## Hafnium-doped crystals that contain oxygen and their substitution energy, distance to the site's neighbours and gap between filled and empty levels

Each row of the table is one of 17 hafnium-doped crystals that contain oxygen. The columns give the substitution energy, distance to the site's neighbours and gap between filled and empty levels from PBEsol calculations. VASP was used for all of them.

\begin{tabular}{lrrrrr}
\hline
crystal & crystal structure & defect & substitution energy (eV) & mean distance to neighbours (Å) & gap between filled and empty levels (eV) \\
\hline
Li2NbAsO6 & R3 & Hf-doped, cell of 40 atoms & 0.502 & 2.07 & 0.00 \\
LuYTa2O8 & C2 & Hf-doped, cell of 24 atoms & 0.861 & 2.01 & 0.00 \\
MgTa2O6 & P4\_2/mnm & Hf-doped, cell of 36 atoms & 0.502 & 2.06 & 0.00 \\
ScAlO3 & Pnma & Hf-doped, cell of 40 atoms & 2.202 & 2.23 & 0.00 \\
LaAlO3 & R-3c & Hf-doped, cell of 40 atoms & 4.013 & 2.60 & 0.00 \\
TaAlO4 & Cmmm & Hf-doped, cell of 24 atoms & 0.306 & 2.05 & 0.00 \\
Y2AlGaO6 & R3 & Hf-doped, cell of 40 atoms & 1.880 & 2.17 & 0.09 \\
NbAlO4 & C2/m & Hf-doped, cell of 36 atoms & 0.568 & 2.06 & 0.17 \\
ZrGe3O8 & Immm & Hf-doped, cell of 24 atoms & -5.261 & 2.05 & 1.72 \\
SrTiO3 & cubic perovskite & Hf-doped, cell of 35 atoms & -0.791 & 2.03 & 1.98 \\
BaSrTi2O6 & Pmm2 & Hf-doped, cell of 40 atoms & -1.020 & 2.05 & 2.14 \\
TiO2 & I4\_1/amd & Hf-doped, cell of 30 atoms & -1.228 & 2.04 & 2.19 \\
ZrTi3O8 & Pm & Hf-doped, cell of 24 atoms & -0.975 & 2.00 & 2.82 \\
ZrTiO4 & P2/c & Hf-doped, cell of 24 atoms & -0.272 & 2.18 & 3.00 \\
Ba2ZrO4 & I4/mmm & Hf-doped, cell of 35 atoms & -0.473 & 2.08 & 3.12 \\
Mg2TiGeO6 & R3 & Hf-doped, cell of 40 atoms & -0.886 & 2.07 & 3.33 \\
ZrO2 & P2\_1/c & Hf-doped, cell of 24 atoms & -0.347 & 2.14 & 3.60 \\
\hline
\end{tabular}

A higher substitution energy usually means a smaller gap between filled and empty levels in this table. The link is a tendency, not an exact one. One exception is Hf-doped ZrO2 against Hf-doped ZrGe3O8. Hf-doped ZrO2 has the higher substitution energy (−0.347 eV against −5.261 eV). Yet its gap between filled and empty levels is larger: 3.60 eV against 1.72 eV.

We see the same break with Hf-doped Ba2ZrO4 and Hf-doped BaSrTi2O6. For Hf-doped Ba2ZrO4, the substitution energy is −0.473 eV. For Hf-doped BaSrTi2O6, it is −1.020 eV. So Hf-doped Ba2ZrO4 has the higher substitution energy of the two. Still, its gap between filled and empty levels is larger: 3.12 eV for Hf-doped Ba2ZrO4 and 2.14 eV for Hf-doped BaSrTi2O6. Consider the 5 crystals that contain zirconium. Their gap between filled and empty levels averages 2.85 eV. For all other crystals, the average is 0.82 eV. The defect energies use the pure elements as the source and sink of atoms. The defects themselves are neutral.